All values in the table below are results of calculations with r2SCAN in the unnamed code. They give the density of states near the Fermi level and change in volume per atom of 16 tantalum-doped crystals.

| crystal | crystal structure | defect | DOS within 0.4 eV of the Fermi level (states/eV per atom) | change in volume (%) |
|---|---|---|---|---|
| WN | P6_3/mmc | Ta-doped, cell of 32 atoms | 0.31 | 0.38 |
| ZrVN2 | P-3m1 | Ta-doped, −4.5% biaxial strain in the (0001) plane, cell of 36 atoms | 0.50 | -0.27 |
| HfOs2 | P6_3/mmc | Ta-doped, cell of 36 atoms | 0.82 | -0.39 |
| HfAl3 | I4/mmm | Ta-doped, cell of 40 atoms | 0.27 | -0.75 |
| HfTiSi4 | Amm2 | Ta-doped, cell of 54 atoms | 0.26 | -0.59 |
| ZrHfNbN3 | Imm2 | Ta-doped, cell of 30 atoms | 0.31 | -0.69 |
| WMo7N8 | Pmm2 | Ta-doped, cell of 32 atoms | 0.36 | 0.46 |
| Sc2C | CdI2 type | Ta-doped, cell of 27 atoms | 0.76 | -1.97 |
| HfTi3Si3Ge | Pm | Ta-doped, cell of 32 atoms | 0.35 | 0.01 |
| Nb4WMo3 | P4/mmm | Ta-doped, cell of 32 atoms | 0.74 | 0.43 |
| NbN | WC type | Ta-doped, cell of 36 atoms | 0.12 | -0.03 |
| IrO2 | P4_2/mnm | Ta-doped, cell of 24 atoms | 0.40 | 1.81 |
| LuH2 | fluorite | Ta-doped, cell of 24 atoms | 0.19 | -4.64 |
| HfNbCN | R3m | Ta-doped, cell of 28 atoms | 0.30 | -0.07 |
| TiNb4N5 | I4/mmm | Ta-doped, cell of 50 atoms | 0.40 | 0.17 |
| Hf2Ge | I4/mcm | Ta-doped, cell of 24 atoms | 0.37 | -1.02 |

No systematic dependence of the density of states near the Fermi level on the change in volume per atom can be discerned among the crystals listed. The change in volume per atom ranges from -4.64 % for Ta-doped LuH2 to 1.81 % for Ta-doped IrO2.